## Calculated maximum atomic spin moments of crystals of space group R3

Below are 6 crystals of space group R3 with their maximum atomic spin moments. The values come from LDA calculations run in FLEUR MaX-R8.1. The structures come from an earlier relaxation with PBE. The mean atomic mass is not a calculated result. It follows from the chemical formula.

| crystal | max. spin moment of an atom (μB) | mean atomic mass (u) |
|---|---|---|
| TiAl3O6 | 0.76 | 22.5 |
| VAl3O6 | 1.64 | 22.8 |
| Ti3AlO6 | 0.00 | 26.7 |
| Mn2CoSnO6 | 3.78 | 38.4 |
| Mn2CdSnO6 | 3.74 | 43.7 |
| Na3GdBr6 | 6.90 | 70.6 |

The maximum atomic spin moment is largest for Na3GdBr6, at 6.90 μB, and smallest for Ti3AlO6, at 0.00 μB. Crystals with a larger maximum atomic spin moment tend to have a higher mean atomic mass as well. Not every crystal fits. TiAl3O6 has the larger maximum atomic spin moment (0.76 μB, against 0.00 μB for Ti3AlO6) but the lower mean atomic mass (22.5 u, against 26.7 u). Of the crystals listed, 3 contain aluminium. Their mean maximum atomic spin moment is 0.80 μB, while the remaining crystals average 4.81 μB.